Each row gives the calculated density and lattice parameter a of one of 11 crystals with the diamond structure (r2SCAN, VASP).

```
crystal  density (g/cm³)  a (Å)
Te                   4.6   7.16
Sb                   4.9   6.93
Y                    3.6   6.88
Hg                   8.5   6.78
Nb                   6.1   5.86
Ga                   4.8   5.77
Pd                   7.5   5.74
Cr                   5.3   5.07
Ni                   6.2   5.01
Be                   1.0   4.93
B                    2.2   4.05
```

The largest lattice parameter a belongs to Te (7.16 Å), the smallest to B (4.05 Å). The density does not follow the lattice parameter a in any clear way here. Ni and Be almost match in lattice parameter a (5.01 Å against 4.93 Å). Their densities, 6.2 g/cm³ and 1.0 g/cm³, do not.